Table of maximum gap near the Fermi level and substitution energy for point defects in crystals that contain selenium

This section collects maximum gap near the Fermi level and substitution energy for 11 point defects in crystals that contain selenium. All values are my own rVV10 results from the unnamed code.

| crystal | crystal structure | defect | max. gap near the Fermi level (eV) | substitution energy (eV) |
|---|---|---|---|---|
| InSe | P-6m2 | B-doped, cell of 32 atoms | 0.290 | 4.253 |
| W2SeS3 | P3m1 | I-doped, cell of 24 atoms | 0.414 | 2.346 |
| Al3Ga5Se4S4 | P3m1 | P-doped, cell of 48 atoms | 0.353 | 1.790 |
| Sb2TeSe2 | R3m | As-doped, cell of 35 atoms | 0.267 | 1.155 |
| WMo3Te6Se2 | Imm2 | As-doped, cell of 24 atoms | 0.425 | 1.145 |
| WSe2 | P6_3/mmc | Cr-doped, cell of 24 atoms | 0.689 | 0.340 |
| MoSeS | P-6m2 | Cl-doped, cell of 24 atoms | 0.625 | 0.325 |
| Bi4Se3S3 | Pm | In-doped, cell of 40 atoms | 0.972 | 0.162 |
| HfSe2 | CdI2 type | La-doped, cell of 27 atoms | 0.562 | 0.057 |
| GeSe | Pnma | S-doped, cell of 32 atoms | 0.881 | −0.308 |
| W2TeSe3 | Imm2 | Ta-doped, cell of 24 atoms | 0.761 | −0.902 |

The substitution energy ranges from −0.902 eV for Ta-doped W2TeSe3 to 4.253 eV for B-doped InSe. As a rule, a larger maximum gap near the Fermi level goes with a lower substitution energy here, with some exceptions. I-doped W2SeS3 goes against this. Its maximum gap near the Fermi level is larger than that of As-doped Sb2TeSe2 (0.414 eV against 0.267 eV), yet its substitution energy is higher (2.346 eV against 1.155 eV).